For this table we took 11 crystals that contain lead and ran PBE calculations in Quantum ESPRESSO 7.5 to get their formation energy and band gap. The mean atomic mass was simply worked out from each formula and was not part of the calculated results. The band gaps we got from PBE were likely smaller than measured ones, as is usual for PBE.

```
crystal	structure	formation energy (eV/atom)	mean atomic mass (u)	band gap (eV)
Si2PbN4	Pm	-0.123	46	0.805
SiGePb2O8	Pm	-1.297	54	0.159
Sc2PbS4	Pnma	-1.538	61	1.644
ZrTi2Pb3O9	Cmm2	-2.377	64	2.217
ZrTiPb2O6	Fm-3m	-2.337	65	2.435
ScTaPb2O6	Fm-3m	-2.350	74	2.620
Ag2GePbSe4	I-4	-0.240	101	0.513
SnPb4SeS4	R3m	-0.526	115	0.268
Cd3Pb	R-3m	0.038	136	0.000
CdPbTe2	R-3m	-0.340	144	0.000
Pt3Pb2TeS	R3m	-0.270	166	0.000
```

As a tendency rather than a strict rule, the crystals with the larger band gaps had the lower formation energies. An exception we marked was Si2PbN4. Its band gap of 0.805 eV was larger than the 0.159 eV of SiGePb2O8, but its formation energy of -0.123 eV/atom came out higher than the -1.297 eV/atom of SiGePb2O8. Among the 4 crystals that contain oxygen, the average band gap was 1.858 eV, against 0.461 eV among all the others.